A survey of density of states near the Fermi level, net spin moment per atom and degree of spin polarisation near the Fermi level in crystals that contain manganese

The table summarizes MS2 results from GPAW for the density of states near the Fermi level, net spin moment per atom and degree of spin polarisation near the Fermi level of 9 crystals that contain manganese. We used crystal structures relaxed earlier with PBE. Only the mean atomic mass is not computed here. It is fixed by the formula of each crystal.

| crystal | structure | DOS within 0.2 eV of the Fermi level (states/eV per atom) | net moment per atom (μB) | degree of spin polarisation (%) | mean atomic mass (u) |
|---|---|---|---|---|---|
| MnFe | CsCl type | 0.857 | 1.5 | 50 | 55 |
| MnRh | CsCl type | 0.692 | 2.0 | 78 | 79 |
| MnAuP | P-62m | 0.592 | 1.5 | 26 | 94 |
| MnNi2Ge | Heusler | 0.587 | 1.0 | 21 | 61 |
| LaMn2Si2 | I4/mmm | 0.558 | 0.8 | 35 | 61 |
| MnNiP | P-62m | 0.558 | 0.9 | 20 | 48 |
| MnP | Pnma | 0.441 | 0.7 | 54 | 43 |
| MnWB8 | P2/m | 0.098 | 0.1 | 7 | 33 |
| MnCrB8 | P2/m | 0.086 | 0.1 | 1 | 19 |

At one end of the range sits MnFe, with a density of states near the Fermi level of 0.857 states/eV per atom. At the other end is MnCrB8, with 0.086 states/eV per atom. Broadly, crystals with a larger net spin moment per atom also tend to have a higher density of states near the Fermi level. Still, there are departures from the trend, such as MnRh and MnFe. Here MnRh has the larger net spin moment per atom, at 2.0 μB against 1.5 μB, while its density of states near the Fermi level is lower, at 0.692 states/eV per atom against 0.857 states/eV per atom.